# Gap between filled and empty levels and maximum atomic spin moment across point defects in crystals that contain germanium, computed values

The values in the table are computed ones: the gap between filled and empty levels and maximum atomic spin moment of 6 point defects in crystals that contain germanium, from PBE runs in CP2K 2026.2. Before these calculations, the structures had already been relaxed with PBEsol.

\begin{tabular}{lrrrr}
\hline
crystal & crystal structure & defect & gap between filled and empty levels (eV) & max. spin moment of an atom (μB) \\
\hline
Ge2SeS & – & 25\% Al, sheet & 0.00 & 0.72 \\
Si5GeN8 & I-4 & B-doped, cell of 28 atoms & 0.00 & 0.13 \\
MgGeN2 & R3m & N interstitial, cell of 29 atoms & 0.25 & 0.43 \\
GeSnO4 & Cmmm & V-doped, cell of 24 atoms & 0.73 & 1.11 \\
ZrGePb2O6 & I4mm & 16.7\% N & 0.00 & 0.79 \\
Ge2Se3S & C2 & V-doped, cell of 36 atoms & 0.67 & 1.10 \\
\hline
\end{tabular}

The maximum atomic spin moment and the gap between filled and empty levels broadly move together here. Where the maximum atomic spin moment is larger, the gap between filled and empty levels is mostly larger too. Compare ZrGePb2O6 with 16.7% N with the N interstitial in MgGeN2. Although ZrGePb2O6 with 16.7% N has a larger maximum atomic spin moment (0.79 μB versus 0.43 μB), its gap between filled and empty levels is smaller (0.00 eV versus 0.25 eV).